Table of density, volume per atom and band gap for crystals of space group Fmm2

Here are the density, volume per atom and band gap of 7 crystals of space group Fmm2, as obtained from PBE calculations with VASP. The mean atomic mass is given by the composition, so it does not come out of the calculations.

| crystal | density (g/cm³) | mean atomic mass (u) | volume per atom (Å³) | band gap (eV) |
|---|---|---|---|---|
| Zn3S2 | 4.216 | 52.05 | 20.5 | 0.00 |
| Ga3O2 | 4.953 | 48.23 | 16.2 | 0.00 |
| ScAl7N8 | 3.452 | 21.62 | 10.4 | 2.93 |
| PbSe | 4.063 | 143.09 | 58.5 | 1.55 |
| Ni3Si | 7.702 | 51.04 | 11.0 | 0.00 |
| Al6W | 4.577 | 49.39 | 17.9 | 0.00 |
| Pb4Te3Se | 7.744 | 161.32 | 34.6 | 0.63 |

There is a tendency for the volume per atom to be larger where the mean atomic mass is higher. Ni3Si has a higher mean atomic mass than Ga3O2 (51.04 u vs. 48.23 u), yet the volume per atom of Ni3Si is smaller: 11.0 Å³ vs. 16.2 Å³. The volume per atom ranges from 10.4 Å³ for ScAl7N8 up to 58.5 Å³ for PbSe.